### Point defects in crystals that contain silicon: calculated distance to the site's neighbours, maximum gap near the Fermi level and change in volume per atom

Using VASP with r2SCAN, we obtained the distance to the site's neighbours, maximum gap near the Fermi level and change in volume per atom of 16 point defects in crystals that contain silicon, listed below.

| crystal | crystal structure | defect | mean distance to neighbours (Å) | max. gap near the Fermi level (eV) | change in volume (%) |
|---|---|---|---|---|---|
| Si3Bi2O9 | P6_3/m | H-doped, cell of 28 atoms | 1.7022 | 3.3 | 1.02 |
| Si2SnN4 | Cc | O-doped, cell of 28 atoms | 1.7107 | 1.1 | 0.49 |
| SiO2 | P3_221 | Fe-doped, cell of 27 atoms | 1.7648 | 2.7 | 2.46 |
| BaSi6N8 | Imm2 | 12.5% C | 1.8248 | 2.3 | 2.46 |
| SiC | P6_3mc | 5.56% N | 1.9001 | 2.1 | -0.66 |
| SiGeO4 | Cmmm | Ga-doped, cell of 24 atoms | 1.9321 | 4.1 | 1.25 |
| Si7SnC8 | Cm | B-doped, cell of 32 atoms | 1.9656 | 2.0 | 1.37 |
| Si4SnC5 | Cm | Ge-doped, cell of 30 atoms | 1.9808 | 1.4 | 0.99 |
| Si2PbC3 | P3m1 | 5.56% B | 1.9934 | 0.7 | 0.75 |
| SiGeSnN4 | Imma | Ga-doped, cell of 28 atoms | 2.0586 | 2.0 | 0.57 |
| SiPbC2 | P3m1 | Ga-doped, cell of 36 atoms | 2.1222 | 0.5 | 0.80 |
| SiGe3 | Cm | Ga-doped, cell of 24 atoms | 2.4080 | 0.4 | 0.17 |
| Si | diamond | 6.25% Al | 2.4127 | 0.5 | 1.72 |
| ZnSiAs2 | I-42d | Al-doped, cell of 32 atoms | 2.4344 | 1.5 | 0.58 |
| Si3Ge | P-3m1 | Sb-doped, cell of 32 atoms | 2.5654 | 0.4 | 1.47 |
| Mg2Si | antifluorite | Al-doped, cell of 48 atoms | 2.6315 | 0.4 | -0.72 |

For the 3 crystals that contain oxygen, the maximum gap near the Fermi level averages 3.4 eV. The other crystals average 1.2 eV. Crystals with a larger maximum gap near the Fermi level tend to have a smaller distance to the site's neighbours. Compare Ga-doped SiGeO4 and O-doped Si2SnN4: the maximum gap near the Fermi level is larger for Ga-doped SiGeO4 (4.1 eV against 1.1 eV), while the distance to the site's neighbours of Ga-doped SiGeO4 is larger (1.9321 Å against 1.7107 Å).